## Band gaps of crystals of space group P4/nmm

For 6 crystals of space group P4/nmm, the table gives band gaps as calculated with HSE06@PBE in GPAW 26.7.0. Relaxation of the structures was done separately, with r2SCAN. The formula alone fixes the mean atomic mass, so it is not a result of the calculations.

\begin{tabular}{lrr}
\hline
crystal & mean atomic mass (u) & band gap (eV) \\
\hline
PbClF & 87 & 4.48 \\
ZrSO & 46 & 1.90 \\
BiOF & 81 & 4.57 \\
WO3 & 58 & 2.20 \\
BaCdSbF & 98 & 0.84 \\
LaSCl & 69 & 4.39 \\
\hline
\end{tabular}

No clear link between mean atomic mass and band gap appears in these data. The band gap is largest for BiOF and smallest for BaCdSbF, at 4.57 eV and 0.84 eV.